# Results for point defects in crystals that contain thorium: substitution energy and change in volume per atom

For 10 point defects in crystals that contain thorium, substitution energy and change in volume per atom were calculated with PBEsol in the unnamed code and are tabulated below.

| crystal | crystal structure | defect | substitution energy (eV) | change in volume (%) |
|---|---|---|---|---|
| ThCr2Si2 | I4/mmm | Ta-doped, cell of 25 atoms | 2.547 | −4.539 |
| ThIr | Cmcm | Cd-doped, cell of 24 atoms | 1.880 | 1.855 |
| ThBiSe | P4/nmm | Zr-doped, cell of 24 atoms | 1.747 | −0.643 |
| ThOs2B2 | Fddd | Zr-doped, cell of 30 atoms | 1.185 | −1.245 |
| ThAl8Pd4 | I4/mmm | Fe-doped, cell of 26 atoms | 1.107 | −1.468 |
| ThGaIr | P-62m | Ru-doped, cell of 27 atoms | 0.873 | −0.298 |
| Th2Ga | I4/mcm | Zn-doped, cell of 24 atoms | 0.749 | −0.438 |
| Th2Sn3Bi3 | R-3m | Pb-doped, cell of 32 atoms | 0.261 | 0.391 |
| ThTiB4 | Cmmm | Hf-doped, cell of 24 atoms | 0.203 | −3.757 |
| ThBaTe4 | C2/m | S-doped, cell of 36 atoms | −0.236 | −1.038 |

The highest substitution energy belongs to Ta-doped ThCr2Si2 (2.547 eV), the lowest to S-doped ThBaTe4 (−0.236 eV). No clear link between the change in volume per atom and the substitution energy appears here. The defects are neutral, and their energies are for atoms exchanged with the pure elements.